## Table: volume per atom and formation energy for crystals that contain carbon

This table contains 10 crystals that contain carbon with their volume per atom and formation energy, calculated with SevenNet-l3i5 in SevenNet 0.13.0. The mean atomic mass is listed for reference. It was not computed. It is fixed by the formula.

```
crystal         volume per atom (Å³)  formation energy (eV/atom)  mean atomic mass (u)
Si5SnPbC5 (Pm)                 14.75                        0.20                    44
TaMoCN (P3m1)                  11.07                       -0.27                    76
Ge9Sn2C (Cm)                   23.31                        0.20                    75
In2CO (R3m)                    16.98                       -0.18                    64
Hf4C3N (Pm-3m)                 12.31                       -1.25                    96
Li6SeC (R-3m)                  11.77                       -0.27                    17
Si2GeC3 (P3m1)                 11.53                        0.13                    27
ZrMoSiC (R3m)                  14.46                       -0.53                    57
CO2 (fluorite)                  7.37                        2.07                    15
Hf2CN (P4/mmm)                 12.09                       -1.46                    96
```

Now compare mean atomic mass and formation energy. Crystals with a higher mean atomic mass mostly have a lower formation energy. This is a tendency, not a strict rule. Here is a case that breaks the rule. Ge9Sn2C has a mean atomic mass of 75 u, Li6SeC one of 17 u. So the mean atomic mass is higher for Ge9Sn2C. Its formation energy is 0.20 eV/atom, though, and that is higher than -0.27 eV/atom for Li6SeC. In this table, 3 crystals contain nitrogen. Their mean formation energy is -0.99 eV/atom. The remaining crystals average 0.23 eV/atom. Start with the extremes. CO2 has the highest formation energy in the table, at 2.07 eV/atom. Hf2CN has the lowest, at -1.46 eV/atom.